For 8 crystals of space group Cm, we calculated the band gap and effective hole mass with PBEsol, using VASP. The results are collected in the table below. The mean atomic mass is not produced by the calculations but is fixed by the formula.

```json
[
  {"crystal": "Al5GaAs3P3", "mean atomic mass (u)": 43.53, "band gap (eV)": 1.3, "hole mass (mₑ)": 0.27},
  {"crystal": "Al5GaAs2P4", "mean atomic mass (u)": 39.86, "band gap (eV)": 1.5, "hole mass (mₑ)": 0.35},
  {"crystal": "K3Na3Cu6As4", "mean atomic mass (u)": 54.20, "band gap (eV)": 0.7, "hole mass (mₑ)": 0.51},
  {"crystal": "Mg3CdSe2S2", "mean atomic mass (u)": 50.92, "band gap (eV)": 2.1, "hole mass (mₑ)": 0.54},
  {"crystal": "AlGa4BN6", "mean atomic mass (u)": 33.39, "band gap (eV)": 2.5, "hole mass (mₑ)": 0.57},
  {"crystal": "ZrSiN2O", "mean atomic mass (u)": 32.66, "band gap (eV)": 2.8, "hole mass (mₑ)": 1.43},
  {"crystal": "Mg2CdGe3O6", "mean atomic mass (u)": 39.58, "band gap (eV)": 1.3, "hole mass (mₑ)": 1.57},
  {"crystal": "CaMg2CdO4", "mean atomic mass (u)": 33.14, "band gap (eV)": 1.8, "hole mass (mₑ)": 2.48}
]
```

The mean atomic mass and the band gap largely run against each other here: a higher mean atomic mass usually comes with a smaller band gap. One departure concerns Mg3CdSe2S2 and Mg2CdGe3O6. With 50.92 u, Mg3CdSe2S2 has a higher mean atomic mass than Mg2CdGe3O6 with 39.58 u, but its band gap is larger: 2.1 eV compared with 1.3 eV.

ZrSiN2O (32.66 u) and CaMg2CdO4 (33.14 u) match closely in mean atomic mass. Their band gap, however, is 2.8 eV and 1.8 eV, respectively. Of the crystals listed, 3 contain arsenic. Their band gap averages 1.2 eV, against 2.1 eV for the remaining ones. Looking at the band gap, the largest value belongs to ZrSiN2O (2.8 eV) and the smallest to K3Na3Cu6As4 (0.7 eV).

It is worth keeping in mind that PBEsol usually yields band gaps smaller than the measured ones. These results say nothing about whether every crystal here can be made. Some are known only from calculations.